For 9 crystals that contain manganese, the maximum atomic spin moment and band gap listed in the table are results of calculations carried out with GPAW at the RPBE level. The geometries entering these calculations stem from an earlier relaxation with PBE. Only the mean atomic mass is independent of the calculations, being determined by the formula alone.

| crystal | mean atomic mass (u) | max. spin moment of an atom (μB) | band gap (eV) |
|---|---|---|---|
| MnH4Cl2O2 (C2/m) | 18 | 4.443 | 2.301 |
| MnH4BrClO2 (Cm) | 23 | 4.435 | 2.295 |
| NaLi5MnCl8 (Immm) | 26 | 4.357 | 2.477 |
| V3MnAg2O8 (R3m) | 39 | 4.207 | 0.421 |
| Mn4GeS8 (F-43m) | 42 | 1.001 | 0.000 |
| Ba2MnSnO6 (P-3m1) | 54 | 2.759 | 1.753 |
| Mn3SnC (Pm-3m) | 59 | 1.154 | 0.000 |
| Mn2ZnTe3 (P-3m1) | 93 | 4.090 | 0.000 |
| Mn2Cd4Te3Se3 (Pm) | 98 | 4.236 | 0.217 |

For the 3 crystals that contain chlorine, the mean band gap comes to 2.358 eV, and for the remaining crystals to 0.398 eV. In most of these crystals a larger band gap is matched by a larger maximum atomic spin moment, although this holds as a tendency rather than a rule. One pair that goes against it is Ba2MnSnO6 and Mn2Cd4Te3Se3. Although Ba2MnSnO6 has the larger band gap, 1.753 eV compared with 0.217 eV, its maximum atomic spin moment of 2.759 μB is smaller than the 4.236 μB of Mn2Cd4Te3Se3.

Band gaps calculated with RPBE are usually smaller than measured ones. Calculations such as these say nothing about whether all of the crystals can be made, and some remain purely hypothetical.